**Crystals of two elements: calculated density of states near the Fermi level, net spin moment per atom and degree of spin polarisation near the Fermi level**

Using SIESTA 5.4.2 at the PW91 level, we have calculated the density of states near the Fermi level, net spin moment per atom and degree of spin polarisation near the Fermi level of 13 crystals of two elements. The results are collected in the table below. Structural relaxation was carried out beforehand at the PBE level. Values of the mean atomic mass are derived from the formula rather than from the calculations.

| crystal | structure | DOS within 0.2 eV of the Fermi level (states/eV per atom) | net moment per atom (μB) | degree of spin polarisation (%) | mean atomic mass (u) |
|---|---|---|---|---|---|
| Ni3Pd | Cmmm | 1.7 | 0.6 | 81 | 70.6 |
| Co3Ag | I4/mmm | 1.3 | 1.3 | 78 | 71.2 |
| Ni3Pd | Fm-3m | 1.6 | 0.6 | 76 | 70.6 |
| Ni3Pt | Cu3Au type | 1.6 | 0.6 | 74 | 92.8 |
| Co4Pd | Immm | 1.1 | 1.5 | 74 | 68.4 |
| CoPd | Fd-3m | 1.1 | 1.1 | 74 | 82.7 |
| Fe4Co3 | R-3m | 1.1 | 2.2 | 70 | 57.2 |
| FeNi | WC type | 0.8 | 1.7 | 62 | 57.3 |
| Co5Cu3 | P-6m2 | 0.8 | 1.0 | 60 | 60.7 |
| Fe2Co3 | I4/mmm | 0.7 | 2.1 | 58 | 57.7 |
| Co5Ru3 | P-6m2 | 1.1 | 1.0 | 45 | 74.7 |
| Al4Co | R-3m | 0.5 | 0.1 | 17 | 33.4 |
| CoAs | Pnma | 0.6 | 0.1 | 14 | 66.9 |

Across the table, the degree of spin polarisation near the Fermi level spans from 14 % in CoAs up to 81 % in Ni3Pd (Cmmm). On the whole, the data show a positive tendency, with a higher density of states near the Fermi level mostly found alongside a higher degree of spin polarisation near the Fermi level. One exception is FeNi relative to Co5Ru3. The degree of spin polarisation near the Fermi level is 62 % for FeNi and 45 % for Co5Ru3, but the density of states near the Fermi level of FeNi, 0.8 states/eV per atom, is lower than the 1.1 states/eV per atom of Co5Ru3. A mean degree of spin polarisation near the Fermi level of 76 % is obtained for the 4 crystals that contain palladium, as opposed to 53 % for the rest of the set.